## Calculated degree of spin polarisation near the Fermi level, net spin moment per atom and density of crystals that contain cobalt

Calculated degree of spin polarisation near the Fermi level, net spin moment per atom and density (method PBEsol, code VASP 6.6.1) are tabulated for 10 crystals that contain cobalt.

| crystal | structure | degree of spin polarisation (%) | net moment per atom (μB) | density (g/cm³) |
|---|---|---|---|---|
| TiNbAl3Co | Amm2 | 8.93 | 0.1 | 5.315 |
| La2VCoSe6 | P4/mmm | 68.07 | 0.2 | 6.638 |
| AlCoNi | I4mm | 54.29 | 0.2 | 7.184 |
| CeCoSi | P4/nmm | 76.66 | 0.4 | 7.230 |
| AlCo2Ni | P2_1/m | 37.12 | 0.7 | 7.628 |
| AlInCo6N2 | P4/mmm | 18.99 | 0.4 | 8.333 |
| CoCu3 | Cmme | 48.32 | 0.4 | 9.270 |
| CoAg3 | Pmmm | 71.24 | 0.4 | 10.454 |
| Co2W | I4/mmm | 38.99 | 0.7 | 13.893 |
| Fe3CoPt3 | Cm | 47.16 | 1.6 | 14.778 |

The highest density belongs to Fe3CoPt3 and the lowest density to TiNbAl3Co. Where the net spin moment per atom is larger, the density is usually higher too. AlCo2Ni and CoAg3 do not follow this: AlCo2Ni has the larger net spin moment per atom (0.7 μB against 0.4 μB), but its density is lower (7.628 g/cm³ against 10.454 g/cm³). The mean density is 7.115 g/cm³ for the 4 crystals that contain aluminium and 10.377 g/cm³ for all others.